### Density and band gap across a set of crystals that contain bromine

The table lists 12 crystals that contain bromine together with their density and band gap, as calculated with PBE+D3(BJ) in the unnamed plane-wave code.

```
crystal        structure  density (g/cm³)  band gap (eV)
ScVBr6             P-31m              4.1          0.000
InAuBr4             R-3m              6.3          0.000
Cd2AsBr              R3m              5.1          0.000
Zn6P3Br2Cl          P31m              4.1          0.000
TiBr3                R-3              4.5          0.000
Ca2CuBr2O2        I4/mmm              4.4          0.000
Zn6Bi3BrCl2         P31m              5.5          0.000
Ru2Br3Cl3             Pm              4.6          0.000
Ti3Br5ClF6            C2              3.1          0.636
As4Se2S2Br3Cl         Pm              4.6          1.169
ZrHfBr8               P2              4.7          2.779
CdBrCl                Cm              4.6          2.908
```

Across these crystals, the density does not follow the band gap in any obvious direction. The density is highest for InAuBr4 and lowest for Ti3Br5ClF6, with values of 6.3 g/cm³ and 3.1 g/cm³.